Computed minimum direct gaps for crystals that contain sulfur

Table 1 lists the minimum direct gaps of 16 crystals that contain sulfur, calculated at the MS2 level with GPAW. The crystal structures used here had previously been relaxed with PBEsol. Mean atomic masses were taken from the formulas and are not results of the calculations.

```
crystal          minimum direct gap (eV)  mean atomic mass (u)
CdPbSeS (R3m)                        1.1                107.66
FeTeS (Pmn2_1)                       0.8                 71.83
In2Cu2SeS3 (C2)                      0.2                 66.49
TiPbSO2 (P4mm)                       1.6                 63.83
CuInS2 (R-3m)                        1.6                 60.62
Zn2SeS (P3m1)                        1.9                 60.45
Zn2SeS (Cm)                          2.1                 60.45
RbYS2 (R-3m)                         3.4                 59.62
Ga2Cu2SeS3 (C2)                      0.8                 55.21
NbCu3S4 (P-43m)                      2.3                 51.47
ZnS (wurtzite)                       2.7                 48.72
KYS2 (R-3m)                          3.4                 48.03
NaYS2 (R-3m)                         3.5                 44.00
MgZn2S3 (I-4m2)                      3.0                 41.87
LiYS2 (R-3m)                         3.3                 39.99
Mg2SeS (P-4m2)                       3.5                 39.91
```

Across the table, minimum direct gap and mean atomic mass broadly move in opposite directions. For TiPbSO2 and Ga2Cu2SeS3, the trend does not hold: the minimum direct gap is 1.6 eV for TiPbSO2 and 0.8 eV for Ga2Cu2SeS3, whereas the mean atomic mass is 63.83 u and 55.21 u, respectively, so the mean atomic mass of TiPbSO2 is higher. Averaged over the 4 crystals that contain yttrium, the minimum direct gap is 3.4 eV. The remaining ones average 1.8 eV.